Using rSCAN in VASP, we calculated the minimum direct gap and lattice parameter a of 9 crystals of space group Cmmm that contain oxygen, which the table below summarizes. The column of mean atomic mass is determined by the formula, not by the calculations.

```
crystal    minimum direct gap (eV)  mean atomic mass (u)  a (Å)
NaLiTa2O6                     3.30                 48.78  7.653
ZnPt3O6                       0.50                 74.66  7.117
HfSnO4                        3.04                 60.20  6.755
ScTaO4                        3.06                 48.32  6.664
ZrGeO4                        1.92                 37.98  6.532
HfGeO4                        2.23                 52.52  6.489
TiGeO4                        1.64                 30.75  6.389
SiGeO4                        3.87                 27.45  6.046
HfSi3O8                       4.01                 32.56  6.003
```

The largest lattice parameter a in the set belongs to NaLiTa2O6, at 7.653 Å, while HfSi3O8 has the smallest lattice parameter a, at 6.003 Å. Crystals with a larger lattice parameter a tend to have a higher mean atomic mass as well. NaLiTa2O6 departs from this trend. Its lattice parameter a is larger than that of HfSnO4 (7.653 Å against 6.755 Å), yet its mean atomic mass is lower (48.78 u against 60.20 u). Along the series TiGeO4 6.389 Å, ZrGeO4 6.532 Å, HfGeO4 6.489 Å, the lattice parameter a changes direction as the element moves down its group. Averaged over the 4 crystals that contain germanium, the lattice parameter a is 6.364 Å, against 6.838 Å for the other crystals.